The table below lists the Young's modulus and bulk modulus of 9 crystals that contain nitrogen, all calculated with PET-MAD-S 1.6 in UPET.

| crystal | Young's modulus (GPa) | bulk modulus (GPa) |
|---|---|---|
| Al4AsP2N (R3m) | 118.40 | 91.42 |
| Mg2ZnC3N6 (C2/m) | 111.49 | 104.42 |
| YSc2AlN4 (C2/m) | 324.55 | 182.78 |
| Sc3InN4 (I4/mmm) | 333.90 | 189.12 |
| Al3Ga2InN6 (Cm) | 271.09 | 189.50 |
| Ti4CN3 (Pmmm) | 404.87 | 251.96 |
| TaNbCN (P3) | 397.31 | 267.69 |
| HfMo2N3 (Cm) | 381.75 | 268.97 |
| TiVWN3 (Amm2) | 560.16 | 305.83 |

Broadly, the crystals with a higher bulk modulus are the ones with a higher Young's modulus, though there are exceptions. One exception is HfMo2N3 compared with Ti4CN3: the bulk modulus of HfMo2N3 is higher (268.97 GPa against 251.96 GPa), but its Young's modulus is lower, at 381.75 GPa against 404.87 GPa. Split the table by whether the crystals contain aluminium: the 3 that do average 238.01 GPa in Young's modulus, the others 364.91 GPa. Of all the crystals listed, TiVWN3 has the highest Young's modulus and Mg2ZnC3N6 the lowest Young's modulus: 560.16 GPa and 111.49 GPa, respectively.